Computed maximum atomic spin moments for crystals of space group Amm2 that contain platinum

Calculated values of the maximum atomic spin moments for 6 crystals of space group Amm2 that contain platinum are summarized below. The calculations used PBE as implemented in FLEUR MaX-R8.1. All structures used here were relaxed beforehand with PBEsol. The mean atomic mass is given for reference and follows from the formula, not from the calculations.

| crystal | mean atomic mass (u) | max. spin moment of an atom (μB) |
|---|---|---|
| Co3Pt2Re3 | 141 | 1.42 |
| Fe3Pt2Re3 | 140 | 1.76 |
| Fe2Ni2Pd3Pt | 93 | 3.14 |
| Mn2Fe2Ni3Pt | 74 | 3.05 |
| Mn2Fe5Pt | 73 | 2.40 |
| MnFeNi9Pt | 70 | 3.15 |

A larger maximum atomic spin moment is mostly accompanied by a lower mean atomic mass in this set, though not in every case. Compared with Mn2Fe5Pt, Fe2Ni2Pd3Pt has a larger maximum atomic spin moment (3.14 μB versus 2.40 μB) but a mean atomic mass that is higher (93 u versus 73 u), contrary to the general tendency. The 3 crystals that contain nickel have a mean maximum atomic spin moment of 3.11 μB, the others one of 1.86 μB. Among these crystals, MnFeNi9Pt has the largest maximum atomic spin moment, 3.15 μB, and Co3Pt2Re3 the smallest, 1.42 μB.